For 9 titanium vacancies, the density of states near the Fermi level, maximum shift of a host atom and outward shift of the neighbours were computed at the PBEsol level with VASP 6.6.1. The values are given in the table.

```
crystal      crystal structure                                      defect  DOS within 0.4 eV of the Fermi level (states/eV per atom)  max. shift of a host atom (Å)  mean outward shift of neighbours (Å)
HfTi2N3                  P-3m1                Ti vacancy, cell of 23 atoms                                                       0.33                          0.096                                  0.07
TiAl2Mo3C2                P3m1                Ti vacancy, cell of 31 atoms                                                       0.50                          0.106                                 −0.03
Ti2AlMo                Heusler                Ti vacancy, cell of 31 atoms                                                       0.78                          0.141                                 −0.08
TiNiSi2                 P4/mmm                Ti vacancy, cell of 31 atoms                                                       0.51                          0.124                                 −0.12
Hf3Ti4TaSi8                 Pm  Ti vacancy (site 3 of 4), cell of 31 atoms                                                       0.41                          0.103                                 −0.04
HfTi3N4                  Pm-3m                Ti vacancy, cell of 31 atoms                                                       0.40                          0.081                                  0.07
Hf2TiCN2                  P3m1                Ti vacancy, cell of 23 atoms                                                       0.17                          0.109                                  0.09
TiOsP                    P-62m                Ti vacancy, cell of 26 atoms                                                       0.46                          0.514                                  0.01
TiMoN2                    Pmm2                Ti vacancy, cell of 31 atoms                                                       0.27                          0.149                                  0.10
```

Among these crystals, the density of states near the Fermi level was highest for the Ti vacancy in Ti2AlMo, with 0.78 states/eV per atom, and lowest for the Ti vacancy in Hf2TiCN2, with 0.17 states/eV per atom. A larger outward shift of the neighbours was, as a rule, accompanied by a lower density of states near the Fermi level.

One deviation concerned the Ti vacancy in TiAl2Mo3C2 and the Ti vacancy in Hf3Ti4TaSi8. Although the Ti vacancy in TiAl2Mo3C2 had the larger outward shift of the neighbours, with −0.03 Å against −0.04 Å, its density of states near the Fermi level (0.50 states/eV per atom) was higher than that of the Ti vacancy in Hf3Ti4TaSi8 (0.41 states/eV per atom). The mean density of states near the Fermi level was 0.29 states/eV per atom among the 4 crystals that contain nitrogen and 0.53 states/eV per atom among the others.